**Band gaps of crystals that contain oxygen**

I calculated the band gaps of 11 crystals that contain oxygen with PBEsol0 in the unnamed plane-wave code, and the results are in the table below. These values were computed on structures that had already been relaxed with PBE. I added the mean atomic mass for comparison. It comes from the formula, not from the calculations.

```
crystal	band gap (eV)	mean atomic mass (u)
InAu7O4 (C2/m)	1.983	130
NaAu7O4 (C2/m)	2.346	122
LaGa2BiO6 (P-3m1)	4.011	58
Ba2ZnMoO6 (Fm-3m)	4.266	53
Rh2O3 (R-3c)	3.189	51
HfTiO4 (P2/c)	5.564	48
NaReO4 (I4_1/a)	5.926	46
NbVZnCdO7 (P1)	5.085	39
YAlO3 (I4/mcm)	5.946	33
YScAl2O6 (I-42m)	5.368	28
Mg2ZnO3 (Immm)	5.121	27
```

Of all the crystals here, YAlO3 has the largest band gap (5.946 eV), while InAu7O4 has the smallest (1.983 eV). There is a general tendency for the band gap to fall as the mean atomic mass rises, though not in every case. This does not hold for NaReO4 and Mg2ZnO3. Although NaReO4 has a higher mean atomic mass, 46 u against 27 u, its band gap of 5.926 eV is larger than the 5.121 eV of Mg2ZnO3.